Lattice parameter c, formation energy and mean nearest-neighbour distance computed for a set of crystals of space group Cm that contain phosphorus

The lattice parameter c, formation energy and mean nearest-neighbour distance given here for 11 crystals of space group Cm that contain phosphorus are results of HSE06 calculations run in the unnamed plane-wave code.

```
crystal        c (Å)  formation energy (eV/atom)  mean nearest-neighbour distance (Å)
Al2B4Sb2As3P    6.35                       -0.01                                2.169
AlB2SbAsP       6.31                       -0.01                                2.144
Al2B4Sb2AsP3    6.27                       -0.07                                2.122
B4As3P          5.74                       -0.19                                2.012
Ga3BP3N         6.18                       -0.23                                1.991
Al4In2Sb4AsP    7.46                       -0.28                                2.605
B2AsP           5.67                       -0.28                                1.983
Al5Ga3As4P4     8.02                       -0.36                                2.361
B4AsP3          5.59                       -0.37                                1.966
Zn3In3AsP2Te3   7.44                       -0.47                                2.499
Zn3In3As2PTe3   7.48                       -0.47                                2.516
```

Among these crystals, the lattice parameter c is largest for Al5Ga3As4P4 (8.02 Å) and smallest for B4AsP3 (5.59 Å). Most crystals with a larger lattice parameter c also show a larger mean nearest-neighbour distance. The tendency does not hold for Al5Ga3As4P4 and Al4In2Sb4AsP. Although Al5Ga3As4P4 has a larger lattice parameter c, 8.02 Å against 7.46 Å, its mean nearest-neighbour distance of 2.361 Å is smaller than the 2.605 Å of Al4In2Sb4AsP. Averaged over the 7 crystals that contain boron, the lattice parameter c is 6.02 Å. The remaining crystals average 7.60 Å.